**Ionisation energy, band gap and electron affinity of single layers**

I calculated the ionisation energy, band gap and electron affinity of 10 single layers with HSE06. The program used was VASP 6.6.1. The results are collected in the table. A relaxation with PBE was done first. The calculations here use the resulting structures.

| crystal | ionisation energy (eV) | band gap (eV) | electron affinity (eV) |
|---|---|---|---|
| PtSnTe4 | 5.24 | 0.40 | 4.84 |
| Bi4Sb2Te3Se6 | 6.07 | 1.32 | 4.75 |
| As | 5.00 | 1.37 | 3.63 |
| VReSe4 | 5.53 | 1.49 | 4.04 |
| Sc2Ge2S5 | 6.33 | 1.50 | 4.83 |
| CrSiTeS2 | 5.95 | 1.68 | 4.26 |
| VReS4 | 6.61 | 1.73 | 4.88 |
| Cu2Te4BrCl | 5.99 | 1.81 | 4.17 |
| MgSnI4Br2 | 7.32 | 2.09 | 5.22 |
| AuI | 5.75 | 3.13 | 2.61 |

The ionisation energy ranges from 5.00 eV for As to 7.32 eV for MgSnI4Br2. Crystals with a larger electron affinity tend to have a higher ionisation energy as well. This is a general trend and not a strict rule. Comparing PtSnTe4 and Cu2Te4BrCl shows an exception. The electron affinity is larger for PtSnTe4 (4.84 eV) than for Cu2Te4BrCl (4.17 eV). The ionisation energy, however, is lower for PtSnTe4 (5.24 eV) than for Cu2Te4BrCl (5.99 eV). The electron affinity of PtSnTe4 (4.84 eV) is almost equal to that of VReS4 (4.88 eV). Yet the ionisation energy differs clearly, with 5.24 eV for PtSnTe4 and 6.61 eV for VReS4.